Overview of formation energy and minimum direct gap in crystals of four elements

The formation energy and minimum direct gap shown here for 10 crystals of four elements come from PBE+D3(BJ) calculations run in GPAW. No calculation is involved in the mean atomic mass, which is taken from the formula.

```
crystal       structure  formation energy (eV/atom)  minimum direct gap (eV)  mean atomic mass (u)
HfSiGe2O8          Pmm2                     -2.0860                    2.675                 39.99
Zn2CdSn3O6         P4mm                     -1.0868                    0.760                 57.94
ZrSnSe3S           P3m1                     -0.9411                    0.889                 79.82
HfTiAs2Br2           Pm                     -0.8821                    0.991                 89.33
Sc2Bi2Te3Se3         Cm                     -0.7492                    0.411                112.76
Ga3InSe2S2           Pm                     -0.6118                    0.988                 68.26
Ga2In2Se3S           Cm                     -0.5464                    0.575                 79.76
BiSbSe2I2        Pmn2_1                     -0.5365                    1.391                123.75
Bi5AsTe3Se3        P3m1                     -0.1909                    0.234                144.96
Sb4Te4SeS            Pm                     -0.1660                    0.391                110.85
```

The highest formation energy in the table belongs to Sb4Te4SeS (-0.1660 eV/atom), the lowest to HfSiGe2O8 (-2.0860 eV/atom). In most cases, the crystals whose mean atomic mass is higher also have a higher formation energy. Compared with Ga3InSe2S2, ZrSnSe3S has the higher mean atomic mass (79.82 u against 68.26 u), yet its formation energy, at -0.9411 eV/atom against -0.6118 eV/atom, is lower. A further exception is HfTiAs2Br2: its mean atomic mass of 89.33 u is higher than the 79.76 u of Ga2In2Se3S, yet its formation energy, -0.8821 eV/atom, is lower than that of Ga2In2Se3S (-0.5464 eV/atom). Averaged over the 7 crystals that contain selenium, the formation energy is -0.5346 eV/atom. For the rest it is -1.3516 eV/atom. As with all such calculations, the results say nothing about whether every crystal here can be made, and some are only on paper.